**Density of states near the Fermi level and Fermi velocity of elemental crystals**

Here we look at 11 elemental crystals. For each one, LDA calculations in VASP 6.6.1 gave the density of states near the Fermi level and Fermi velocity shown in the table. The crystal structures were relaxed beforehand with another method, PBEsol.

```
crystal        DOS within 0.2 eV of the Fermi level (states/eV per atom)  mean Fermi velocity (×10⁵ m/s)
Au (I4/mmm)                                                         0.29                           13.63
Ag (P6_3/mmc)                                                       0.27                           13.54
Ag (hcp)                                                            0.28                           13.40
Au (hcp)                                                            0.30                           12.86
Si (I4_1/amd)                                                       0.35                           12.61
Cu (hcp)                                                            0.32                            9.72
Mn (fcc)                                                            1.47                            4.14
V (bcc)                                                             1.76                            4.07
Fe (fcc)                                                            1.68                            3.67
La (hcp)                                                            1.86                            3.53
Ti (hcp)                                                            1.11                            2.49
```

Start with the extremes: the Fermi velocity is highest for Au (I4/mmm), at 13.63 ×10⁵ m/s, and lowest for Ti, at 2.49 ×10⁵ m/s. Compare the Fermi velocity and density of states near the Fermi level columns: a higher Fermi velocity tends to go with a lower density of states near the Fermi level. Not every pair follows this. For V and Ti the Fermi velocity is 4.07 ×10⁵ m/s and 2.49 ×10⁵ m/s, and the density of states near the Fermi level is 1.76 states/eV per atom and 1.11 states/eV per atom, so V has the higher Fermi velocity but the higher density of states near the Fermi level.